This table lists the net spin moment per atom, Fermi velocity and density of states near the Fermi level of 14 crystals of two elements. The values were calculated with PBE in SIESTA.

```
crystal             net moment per atom (μB)  mean Fermi velocity (×10⁵ m/s)  DOS within 0.2 eV of the Fermi level (states/eV per atom)
NiPd (C2/m)                            0.525                            2.25                                                      1.591
Fe3Co (Cmmm)                           2.359                            4.04                                                      0.593
FeCo (Cmmm)                            2.223                            3.79                                                      0.807
Ni2Pt (CdI2 type)                      0.550                            2.80                                                      1.619
MnNi (R-3m)                            0.700                            2.65                                                      1.703
Ni2Pt (I4/mmm)                         0.574                            2.81                                                      1.600
FeNi3 (R-3m)                           1.131                            2.71                                                      1.218
CrN (rock salt)                        1.318                            2.23                                                      1.010
TaCo (CsCl type)                       0.856                            2.94                                                      0.738
FeCo2 (I4/mmm)                         1.950                            3.91                                                      0.757
Co3Ru (P-6m2)                          1.156                            2.83                                                      1.185
Co3Ir (Cu3Au type)                     1.402                            3.04                                                      1.417
Co3W (Cu3Au type)                      0.190                            2.40                                                      0.667
MnNi2 (I4/mmm)                         1.504                            3.00                                                      0.953
```

Crystals with a larger net spin moment per atom tend to have a higher Fermi velocity as well. This is a general trend and not a strict rule. One exception can be seen when CrN is compared with Ni2Pt (CdI2 type). CrN has the larger net spin moment per atom, 1.318 μB against 0.550 μB. But its Fermi velocity is lower, 2.23 ×10⁵ m/s against 2.80 ×10⁵ m/s. Of the crystals in the table, 4 contain iron. Their mean net spin moment per atom is 1.916 μB. The mean net spin moment per atom of all others is 0.877 μB. The table spans values of the net spin moment per atom from 0.190 μB to 2.359 μB. The top value is found for Fe3Co. The bottom value is found for Co3W.